### Data brief: surface energy and work function of films with (001) faces

The table lists the surface energy and work function of 13 films with (001) faces, calculated with PBE in VASP 6.6.1.

```
crystal,crystal structure,film,surface energy (J/m²),work function (eV)
FeSb2(001),Pnnm,6.6 Å,1.0,4.146
BaSn(001),Cmcm,11.8 Å,0.5,2.948
Ta3Si4Ge2(001),C222,13.3 Å,2.4,4.268
InTe(001),rock salt,15.7 Å,0.2,4.451
Ti(001),fcc,6.2 Å,1.6,3.946
Ta4N5(001),I4/m,6.4 Å,1.4,2.841
Ti2O3(001),Pnma,16.4 Å,1.7,3.421
MoSiGe(001),Cmcm,9.3 Å,1.8,4.256
CoTe2(001),Pnnm,7.8 Å,0.5,4.612
TaB(001),rock salt,18.4 Å,2.2,4.810
TiSi2(001),Fddd,10.7 Å,1.9,3.706
MoGe(001),P2_13,10.0 Å,1.7,4.217
Ga(001),Cmce,11.6 Å,0.5,4.092
```

No clear relation between the work function and the surface energy appeared in this table. The surface energy was highest for Ta3Si4Ge2(001), with 2.4 J/m², and lowest for InTe(001), with 0.2 J/m². The 3 crystals that contain silicon had a mean surface energy of 2.0 J/m². The others had a mean of 1.1 J/m².